**Calculated minimum direct gap, electron affinity and ionisation energy for films with (10-10) faces**

The table below lists the minimum direct gap, electron affinity and ionisation energy of 17 films with (10-10) faces, all calculated with r2SCAN in the unnamed plane-wave code. Before these calculations, the structures were relaxed with PBE.

```
crystal,crystal structure,film,minimum direct gap (eV),electron affinity (eV),ionisation energy (eV)
Ga6Sb3AsP2(10-10),P31m,18.7 Å,0.40,4.21,4.610
Zn4CdO5(10-10),–,"14 Å, Cd at the surface",0.79,4.31,5.100
CaLiAs(10-10),P-62m,6.2 Å,0.85,2.33,3.183
HgTe(10-10),P3_221,9.6 Å,0.89,4.11,4.999
CdPbTe2(10-10),R-3m,5.2 Å,0.92,3.92,4.820
ZnO(10-10),–,"14 Å, Zn at the surface",1.21,4.81,6.018
Ga5InAs3P3(10-10),P31m,18.1 Å,1.33,3.87,5.197
MgZn3Cd2O6(10-10),–,"10 Å, Cd at the surface",1.49,4.47,5.957
MgZn3CdHgO6(10-10),–,"10 Å, Hg at the surface",1.58,4.68,6.264
AlGa5N6(10-10),P31m,4.8 Å,1.66,4.11,5.774
SiGe(10-10),R-3m,"6.9 Å, H-capped",1.71,3.34,5.028
Mg2Zn3SnSe3S3(10-10),P31m,6.0 Å,1.81,3.52,5.102
CdS(10-10),wurtzite,10.9 Å,1.83,4.37,6.205
Cd6TeSe2S3(10-10),P31m,6.5 Å,2.17,3.87,6.038
ZnS(10-10),P6_3mc,10.0 Å,2.37,3.73,6.092
Ge(10-10),R-3,"3.6 Å, H-capped",2.38,3.12,5.501
Al5InN6(10-10),P31m,9.6 Å,2.83,3.43,6.257
```

The largest minimum direct gap in the table was found for Al5InN6(10-10) (2.83 eV), the smallest minimum direct gap for Ga6Sb3AsP2(10-10) (0.40 eV). Across the table, the ionisation energy was generally higher for crystals whose minimum direct gap was larger. Against this tendency, Ge(10-10) had a larger minimum direct gap than MgZn3CdHgO6(10-10) (2.38 eV against 1.58 eV) but an ionisation energy that was lower (5.501 eV against 6.264 eV). Splitting the table gave a mean minimum direct gap of 0.86 eV for the 3 crystals that contain arsenic and of 1.69 eV for the rest.